Mean nearest-neighbour distance and surface energy across films with (010) faces

The 9 films with (010) faces in the table below are compared by their mean nearest-neighbour distance and surface energy. Every entry is a calculated value, obtained with MACE-MPA-0 as implemented in MACE.

```
crystal         crystal structure    film  mean nearest-neighbour distance (Å)  surface energy (J/m²)
VWSi4(010)                   Cmmm   3.9 Å                                2.463                   2.13
SiO2(010)                  Pna2_1  14.2 Å                                1.607                   1.87
NiPdSi2(010)               Pmc2_1   5.9 Å                                2.353                   1.70
MgZnO2(010)                    Cm   8.2 Å                                1.945                   1.14
Pd3P(010)                    Pnma   7.4 Å                                2.300                   1.13
Y2Mn2AlSb(010)               Amm2   5.9 Å                                2.730                   1.10
FeAsS(010)                 P2_1/c  11.2 Å                                2.215                   1.06
Al3InAs4(010)                  Cm   6.1 Å                                2.469                   0.58
Fe3Se4(010)                  C2/m   6.8 Å                                2.293                   0.48
```

No consistent connection between mean nearest-neighbour distance and surface energy can be read from these values.